Calculated minimum direct gap, formation energy and mean nearest-neighbour distance of crystals that contain scandium

Each of the 11 crystals that contain scandium in the table was calculated with PBEsol using SIESTA, and the columns give their minimum direct gap, formation energy and mean nearest-neighbour distance.

| crystal | minimum direct gap (eV) | formation energy (eV/atom) | mean nearest-neighbour distance (Å) |
|---|---|---|---|
| ScAs (zinc blende) | 1.511 | −0.85 | 2.6151 |
| ScInS3 (Cm) | 1.041 | −1.30 | 2.5223 |
| Sc3CuTe2S3 (P-62m) | 1.117 | −0.99 | 2.3994 |
| ScGaCu2S4 (I-42m) | 1.196 | −0.96 | 2.3087 |
| YScIn2N4 (I-4m2) | 1.136 | −1.10 | 2.2707 |
| YScInN3 (I4mm) | 0.554 | −1.46 | 2.2625 |
| Sc4AlInN6 (C2/m) | 1.591 | −1.75 | 2.1637 |
| ScNbPb2O6 (P4/mmm) | 1.269 | −2.43 | 2.1422 |
| ScCuSO (R3m) | 1.204 | −1.82 | 2.1362 |
| CuScO2 (P6_3/mmc) | 2.416 | −2.48 | 1.8951 |
| ScGaCu2O4 (Imm2) | 1.468 | −1.95 | 1.8906 |

The largest mean nearest-neighbour distance in the table belongs to ScAs (2.6151 Å), the smallest to ScGaCu2O4 (1.8906 Å). The mean nearest-neighbour distance and the formation energy go roughly hand in hand: a larger mean nearest-neighbour distance usually comes with a higher formation energy. The trend does not hold for ScInS3 and ScGaCu2S4. With 2.5223 Å, ScInS3 has the larger mean nearest-neighbour distance (against 2.3087 Å for ScGaCu2S4), but its formation energy is lower: −1.30 eV/atom against −0.96 eV/atom.